# Calculated electron affinity, minimum direct gap and ionisation energy of films with (001) faces

Calculations with PBEsol in GPAW provided the electron affinity, minimum direct gap and ionisation energy of the 20 films with (001) faces in the table. The calculations used crystal structures that had been relaxed with r2SCAN.

```
crystal         crystal structure                    film  electron affinity (eV)  minimum direct gap (eV)  ionisation energy (eV)
NaBiF6(001)                 Fm-3m                   8.6 Å                   6.763                      3.0                     9.7
NaReO4(001)                I4_1/a                   8.7 Å                   4.551                      3.5                     8.1
SiO2(001)                P4_12_12                   8.9 Å                   3.746                      4.1                     7.8
GeO2(001)                P4_12_12                  10.8 Å                   5.468                      2.3                     7.7
ZnWO4(001)                   P2/c                  12.3 Å                   5.153                      2.8                     7.7
HfO2(001)                    Pbca                  15.1 Å                   4.027                      3.4                     7.3
SiGeO4(001)                  P2/c                   9.3 Å                   3.866                      3.3                     7.2
AgReO4(001)                I4_1/a                   5.8 Å                   5.259                      2.0                     7.1
CaSO4(001)                   Cmcm                  10.5 Å                   1.491                      6.1                     7.0
HfSnO4(001)                P2_1/m                  13.6 Å                   4.713                      2.1                     6.8
MgSiO3(001)                  C2/c                   9.8 Å                   3.138                      3.2                     6.2
NaI(001)                rock salt                  12.8 Å                   2.404                      3.7                     6.1
AgCl(001)               rock salt                   5.5 Å                   4.557                      2.2                     5.8
MgO(001)                        –  8 Å, Mg at the surface                   1.579                      3.8                     5.4
BaGeO3(001)            P2_12_12_1                   6.4 Å                   1.625                      3.6                     5.2
AlSiP3(001)                  Pnma                  12.1 Å                   4.592                      0.7                     5.0
AlN(001)                rock salt                   6.1 Å                   1.461                      3.6                     5.0
InCl(001)                    Cmcm                  13.4 Å                   3.284                      1.7                     5.0
PtSbAs(001)                 P2_13                   6.2 Å                   4.610                      0.3                     4.9
Pb4TeSe2S(001)               C2/m                  21.3 Å                   4.280                      0.7                     4.9
```

Of the crystals in the table, CaSO4(001) has the largest minimum direct gap (6.1 eV) and PtSbAs(001) the smallest minimum direct gap (0.3 eV). The minimum direct gap tends to decrease as the electron affinity increases: crystals whose electron affinity is larger mostly have a smaller minimum direct gap. Compared with Pb4TeSe2S(001), NaBiF6(001) has a larger electron affinity (6.763 eV against 4.280 eV) and nevertheless a larger minimum direct gap (3.0 eV against 0.7 eV). Likewise, the electron affinity of NaReO4(001) (4.551 eV) is larger than that of InCl(001) (3.284 eV), while the minimum direct gap of NaReO4(001) (3.5 eV) is larger than that of InCl(001) (1.7 eV). For NaReO4(001) and PtSbAs(001), the electron affinity differs only slightly (4.551 eV against 4.610 eV), whereas the minimum direct gap differs considerably (3.5 eV against 0.3 eV).